Below are the calculated electron affinity and minimum direct gap of 7 films with (001) faces. The calculations used r2SCAN as implemented in the unnamed code. The calculations start from structures that had previously been relaxed with PBEsol.

| crystal | crystal structure | film | electron affinity (eV) | minimum direct gap (eV) |
|---|---|---|---|---|
| HfTiO4(001) | C2/m | 14.4 Å | 3.4 | 3.3 |
| ZrS2(001) | P2_1/c | 6.2 Å | 5.2 | 1.5 |
| HfSe2(001) | P2_1/c | 6.5 Å | 4.9 | 1.5 |
| WPbS4(001) | I4_1/a | 3.9 Å | 4.8 | 1.3 |
| SnO2(001) | rutile | 4.8 Å | 5.5 | 1.3 |
| BeInN(001) | Cmce | 5.0 Å | 3.3 | 1.2 |
| NiP2(001) | Pa-3 | 5.4 Å | 4.8 | 0.6 |

Of all the entries, HfTiO4(001) reaches the largest minimum direct gap and NiP2(001) the smallest, with 3.3 eV and 0.6 eV respectively. No clear connection between minimum direct gap and electron affinity can be seen among these crystals.